**Results for sheets that contain tellurium: interlayer binding energy, band gap, mean nearest-neighbour distance and layer spacing**

For 14 sheets that contain tellurium I calculated the interlayer binding energy, band gap, mean nearest-neighbour distance and layer spacing with PBE+D3(BJ), using GPAW, and the following table sets out the results.

```
crystal                            form  binding energy of the two layers (J/m²)  band gap (eV)  mean nearest-neighbour distance (Å)  layer spacing (Å)
Bi2TeSe2           parallel, Se over Se                                     0.22          0.905                                2.939             10.814
Bi2Te3             parallel, Te over Bi                                     0.37          0.683                                3.090             10.513
Y2Te2Se          turned 180°, Te over Y                                     0.36          0.696                                2.959             10.100
B2TeS2            turned 180°, S over S                                     0.31          0.000                                2.044             10.022
InTe         parallel, Te over a hollow                                     0.30          1.024                                2.815              8.703
GaTlTeSe     parallel, Te over a hollow                                     0.34          0.000                                2.657              8.243
MoTe2           turned 180°, Te over Te                                     0.36          1.059                                2.712              7.591
VTeSe              parallel, Se over Te                                     0.38          0.000                                2.553              6.997
WTeSe               parallel, Se over W                                     0.59          0.949                                2.603              6.621
MoTeSe          turned 180°, Se over Mo                                     0.58          0.742                                2.595              6.604
WTeS       turned 180°, S over a hollow                                     0.53          0.205                                2.523              6.576
HfTeS              parallel, Te over Hf                                     0.38          0.000                                2.653              6.372
NbTeSe    turned 180°, Se over a hollow                                     0.66          0.000                                2.657              6.359
TiTeSe             parallel, Se over Se                                     0.55          0.000                                2.609              6.260
```

At one end of the range in interlayer binding energy stands NbTeSe with 0.66 J/m², at the other Bi2TeSe2 with 0.22 J/m². Where the interlayer binding energy is higher, the layer spacing is mostly smaller. I would point to Bi2Te3 and InTe as a case that goes against this. Although Bi2Te3 has the higher interlayer binding energy (0.37 J/m², compared with 0.30 J/m²), its layer spacing (10.513 Å) is larger than that of InTe (8.703 Å). Here is another case that does not fit. Compared with HfTeS, WTeSe has the higher interlayer binding energy, 0.59 J/m² against 0.38 J/m², and still its layer spacing is larger: 6.621 Å as opposed to 6.372 Å.